## Calculated elastic constants C12 for crystals of space group P3m1

This table contains calculated values of the elastic constants C12 for 18 crystals of space group P3m1. The calculations were made with PBEsol in VASP 6.6.1. Mean atomic masses are taken from the chemical formula and are not results of the calculations.

| crystal | C12 (GPa) | mean atomic mass (u) |
|---|---|---|
| MgZn3Te2Se2 | 37.79 | 79.20 |
| CuAg | 120.40 | 85.71 |
| Ca2BiCl | 20.52 | 81.15 |
| WMoN2 | 211.09 | 76.95 |
| HfTiCN | 153.60 | 63.09 |
| Hg6Te3Se2S | 36.23 | 148.03 |
| GaIn2N3 | 100.30 | 56.90 |
| SrCd2SbP | 36.19 | 93.03 |
| AlIn3As4 | 43.43 | 83.89 |
| TaSiC2 | 125.43 | 58.26 |
| TiZnN2 | 223.00 | 35.32 |
| Cd2SeS | 48.44 | 83.96 |
| CdHgTeSe | 38.45 | 129.89 |
| ZrHf2C2N | 125.49 | 81.04 |
| InBSbP | 42.82 | 69.59 |
| NbMoN | 130.16 | 67.62 |
| ZrNb3C2N2 | 177.84 | 52.75 |
| HfNbCN | 173.89 | 74.35 |

A tendency is seen for the elastic constant C12 to be lower in crystals whose mean atomic mass is higher. This does not hold for WMoN2 and GaIn2N3. The mean atomic mass of WMoN2 is higher, 76.95 u against 56.90 u, while its elastic constant C12 is higher, 211.09 GPa against 100.30 GPa. TiZnN2 has the highest elastic constant C12 of the table, 223.00 GPa, and Ca2BiCl the lowest, 20.52 GPa. Averaged over the 8 crystals that contain nitrogen, the elastic constant C12 is 161.92 GPa. Over the other crystals it is 54.97 GPa. The mean atomic mass of Ca2BiCl (81.15 u) is close to that of ZrHf2C2N (81.04 u), while the elastic constant C12 differs markedly: 20.52 GPa against 125.49 GPa.